The table lists minimum direct gap and formation energy for 16 crystals that contain zirconium, calculated with r2SCAN in the unnamed code. Mean atomic masses are obtained from the formulas, not from the calculations.

| crystal | mean atomic mass (u) | minimum direct gap (eV) | formation energy (eV/atom) |
|---|---|---|---|
| ZrSiC2 (R3m) | 35.83 | 1.3 | −0.1006 |
| ZrSn3Se8 (R-3m) | 89.93 | 0.3 | −0.6603 |
| ZrSnS4 (I-4) | 56.36 | 1.9 | −0.9325 |
| Zr4HfS10 (R-3m) | 57.60 | 0.4 | −1.5246 |
| ZrHfTi2S8 (Pmm2) | 51.83 | 0.9 | −1.5553 |
| Zr2Pb3O7 (I4/mmm) | 76.34 | 2.5 | −2.3752 |
| SrZr2PbO6 (I-42m) | 57.33 | 3.9 | −3.1420 |
| ZrTiO4 (Pmn2_1) | 33.85 | 3.9 | −3.3817 |
| ZrHfTi2O8 (Pmmm) | 41.12 | 2.3 | −3.4600 |
| BaSrZrTiO6 (Pmm2) | 46.00 | 3.2 | −3.4897 |
| ZrHfTi2O8 (C222) | 41.12 | 2.6 | −3.5020 |
| Ba2ZrTiO6 (P4mm) | 50.97 | 2.9 | −3.5059 |
| Ba4Zr3HfO12 (P4/mmm) | 59.67 | 4.0 | −3.6128 |
| Ba3Zr2HfO9 (P-3m1) | 61.13 | 4.1 | −3.6180 |
| Ba3ZrHf2O9 (P-3m1) | 66.95 | 4.2 | −3.6362 |
| ZrHfO4 (R-3m) | 55.62 | 4.2 | −3.7057 |

Formation energy and minimum direct gap tend to move in opposite directions in this table. The tendency does not hold for SrZr2PbO6 compared with ZrHfTi2O8 (C222). Although the formation energy of SrZr2PbO6 is higher (−3.1420 eV/atom against −3.5020 eV/atom), its minimum direct gap, 3.9 eV, is larger than the 2.6 eV of ZrHfTi2O8 (C222). Of the crystals in the table, 11 contain oxygen. Their mean formation energy is −3.4027 eV/atom, compared with −0.9547 eV/atom for the others. The highest formation energy in the table belongs to ZrSiC2 (−0.1006 eV/atom), the lowest to ZrHfO4 (−3.7057 eV/atom). Whether each of these crystals can actually be made is not determined by such calculations. Some are known only on paper.